For 12 crystals that contain titanium, the densities of states near the Fermi level were calculated with PW91 using ABINIT 10.8.3. The results are collected in the following table. Prior to these calculations, all structures were relaxed with PBEsol. Unlike the other columns, the mean atomic mass is derived from the formula alone and was not calculated.

```
crystal	structure	DOS within 0.2 eV of the Fermi level (states/eV per atom)	mean atomic mass (u)
Ba2TiNbO6	P4/mmm	0.20	51
ZrHfTi2Si4	Pm	0.28	60
ZrHfTiN3	P3m1	0.34	60
HfTi2N3	P-3m1	0.35	53
ZrTiRuN3	P3m1	0.39	47
ZrTiSi2	Pmmn	0.40	49
TiN	rock salt	0.41	31
ZrTi2TaSi4	Pm	0.45	60
Ti3NiSi4	Pm	0.49	39
TiCuO2	R-3m	0.57	36
HfTiV2Si4	Pm	0.64	55
Ti2TaW	F-43m	1.58	115
```

The highest density of states near the Fermi level in the table belongs to Ti2TaW (1.58 states/eV per atom), the lowest to Ba2TiNbO6 (0.20 states/eV per atom). For the crystals listed, the density of states near the Fermi level gives no reliable indication of the mean atomic mass.